The table lists the effective hole mass and volume per atom of 6 crystals of space group Cm that contain nitrogen, calculated with PBE in Quantum ESPRESSO. The mean atomic masses listed are formula-based values, not calculation results.

| crystal | hole mass (mₑ) | mean atomic mass (u) | volume per atom (Å³) |
|---|---|---|---|
| ZrSiN2O | 1.4 | 32.7 | 14.58 |
| HfSiN2O | 1.5 | 50.1 | 14.51 |
| YGaN2 | 1.8 | 46.7 | 14.34 |
| TiSiN2O | 1.4 | 24.0 | 13.33 |
| Sc4AlInN6 | 0.5 | 33.8 | 11.26 |
| YSc2Al2N5 | 0.4 | 30.3 | 11.10 |

The volume per atom ranges from 11.10 Å³ for YSc2Al2N5 to 14.58 Å³ for ZrSiN2O. The data show a general trend of volume per atom rising with effective hole mass. YGaN2 deviates from this trend: its effective hole mass (1.8 mₑ) exceeds that of ZrSiN2O (1.4 mₑ), yet its volume per atom (14.34 Å³) is smaller than that of ZrSiN2O (14.58 Å³). For the subset of 3 crystals that contain oxygen, the mean volume per atom is 14.14 Å³. For the remaining crystals it is 12.23 Å³.

It is not established by these calculations that all listed crystals can be synthesised, and some of them exist only as models.